## Computed minimum direct gap and mean nearest-neighbour distance for crystals that contain tin

This table collects LDA+SOC results for the minimum direct gap and mean nearest-neighbour distance of 6 crystals that contain tin. I performed the calculations with VASP 6.6.1. The column of mean atomic masses reflects only the composition given by each formula, not the calculations.

\begin{tabular}{lrrrr}
\hline
crystal & structure & mean atomic mass (u) & minimum direct gap (eV) & mean nearest-neighbour distance (Å) \\
\hline
SnS2 & CdI2 type & 60.94 & 1.61 & 2.56 \\
SnS2 & P4\_2/nmc & 60.94 & 0.67 & 2.41 \\
SiSn & P6\_3mc & 73.40 & 0.23 & 2.59 \\
SnS & rock salt & 75.38 & 0.22 & 2.85 \\
SnSe & rock salt & 98.84 & 0.21 & 2.95 \\
SnTe & R3m & 123.16 & 0.23 & 3.12 \\
\hline
\end{tabular}

In terms of minimum direct gap, SnS2 (CdI2 type) (1.61 eV) and SnSe (0.21 eV) mark the two ends of the set. Crystals with a higher mean atomic mass tend to have a smaller minimum direct gap. An exception is found for SnTe and SnS: the mean atomic mass of SnTe is higher (123.16 u against 75.38 u), yet its minimum direct gap is larger (0.23 eV against 0.22 eV). Among the crystals, 3 contain sulfur. Their mean minimum direct gap is 0.83 eV, compared with 0.22 eV for the others.